Molybdenum vacancies: computed outward shift of the neighbours, maximum shift of a host atom and defect formation energy

The following table holds the outward shift of the neighbours, maximum shift of a host atom and defect formation energy of 8 molybdenum vacancies. All values come from calculations with PBEsol in VASP 6.6.1.

```json
[
  {"crystal": "Mg2TaMoO6", "crystal structure": "R3", "defect": "Mo vacancy, cell of 39 atoms", "mean outward shift of neighbours (Å)": 0.173, "max. shift of a host atom (Å)": 0.3, "defect formation energy (eV)": 0.08},
  {"crystal": "Pt2Mo", "crystal structure": "Immm", "defect": "Mo vacancy, cell of 26 atoms", "mean outward shift of neighbours (Å)": -0.002, "max. shift of a host atom (Å)": 0.0, "defect formation energy (eV)": 1.72},
  {"crystal": "CrMoC2", "crystal structure": "P-3m1", "defect": "Mo vacancy, cell of 35 atoms", "mean outward shift of neighbours (Å)": 0.038, "max. shift of a host atom (Å)": 0.1, "defect formation energy (eV)": 5.43},
  {"crystal": "Ba2ZnMoO6", "crystal structure": "Fm-3m", "defect": "Mo vacancy, cell of 39 atoms", "mean outward shift of neighbours (Å)": 0.247, "max. shift of a host atom (Å)": 0.2, "defect formation energy (eV)": 15.71},
  {"crystal": "MoB4", "crystal structure": "Immm", "defect": "Mo vacancy, cell of 24 atoms", "mean outward shift of neighbours (Å)": -0.053, "max. shift of a host atom (Å)": 0.1, "defect formation energy (eV)": 5.20},
  {"crystal": "W3Mo2Si10", "crystal structure": "C2/m", "defect": "Mo vacancy, cell of 29 atoms", "mean outward shift of neighbours (Å)": -0.057, "max. shift of a host atom (Å)": 0.1, "defect formation energy (eV)": 3.75},
  {"crystal": "MoP", "crystal structure": "P6_3/mmc", "defect": "Mo vacancy (site 2 of 2), cell of 31 atoms", "mean outward shift of neighbours (Å)": -0.077, "max. shift of a host atom (Å)": 0.1, "defect formation energy (eV)": 1.75},
  {"crystal": "TiMoN2", "crystal structure": "P3m1", "defect": "Mo vacancy (site 2 of 2), cell of 31 atoms", "mean outward shift of neighbours (Å)": 0.037, "max. shift of a host atom (Å)": 0.1, "defect formation energy (eV)": 1.54}
]
```

The outward shift of the neighbours does not follow the defect formation energy in any clear way across these crystals. All defects carry no charge. Their energies assume that atoms are exchanged with the pure elements.